## Electron affinity and band gap across sheets that contain bismuth

Table below has 8 sheets that contain bismuth. Columns: electron affinity and band gap. All values calculated with HSEsol in VASP 6.6.1. Structures were relaxed beforehand with a different method, PBEsol.

| crystal | electron affinity (eV) | band gap (eV) |
|---|---|---|
| InBiBr6 | 3.9 | 3.89 |
| Bi2S3 | 4.3 | 2.11 |
| LiBiCl4 | 4.4 | 3.76 |
| MnBi2S4 | 4.5 | 1.70 |
| NaBiCl4 | 4.5 | 3.71 |
| KBiCl4 | 4.5 | 3.58 |
| BiSbSe3 | 5.0 | 1.06 |
| Bi4Sb2S9 | 5.2 | 1.22 |

For electron affinity, Bi4Sb2S9 is at the top with 5.2 eV and InBiBr6 at the bottom with 3.9 eV. Where the electron affinity is larger, the band gap is mostly smaller. One case that does not fit: NaBiCl4 against Bi2S3. The electron affinity of NaBiCl4 is larger (4.5 eV against 4.3 eV). Its band gap is larger (3.71 eV against 2.11 eV).